Take 13 crystals of space group P-6m2. Their density of states near the Fermi level and mean nearest-neighbour distance were worked out with PBEsol in VASP, and that is what the table shows.

```
crystal    DOS within 0.2 eV of the Fermi level (states/eV per atom)  mean nearest-neighbour distance (Å)
TaCo6Mo                                                         0.98                               2.4512
Cu6RhIr                                                         0.89                               2.5592
In2Ni3Pd                                                        0.86                               2.5311
Co6NiPt                                                         0.70                               2.4462
Co2SbP                                                          0.66                               2.3561
VCr2N3                                                          0.64                               2.0082
Au3Pd3Sn2                                                       0.48                               2.8369
Ga4Ag                                                           0.33                               2.8264
Al3InC3                                                         0.27                               2.0183
HfTa3N4                                                         0.19                               2.1936
Ga2CdSnO6                                                       0.11                               2.0202
Ta4VN5                                                          0.07                               2.1781
MgSnSe2                                                         0.05                               2.7761
```

TaCo6Mo comes out with the highest density of states near the Fermi level in the table, 0.98 states/eV per atom, while MgSnSe2 has the lowest, 0.05 states/eV per atom. As far as this table goes, the mean nearest-neighbour distance and the density of states near the Fermi level have no clear connection. Of the crystals here, 3 contain cobalt. Their mean density of states near the Fermi level is 0.78 states/eV per atom, against 0.39 states/eV per atom for the others. With mean nearest-neighbour distances of 2.0082 Å and 2.0202 Å, VCr2N3 and Ga2CdSnO6 are practically level, while their densities of states near the Fermi level, 0.64 states/eV per atom and 0.11 states/eV per atom, differ clearly.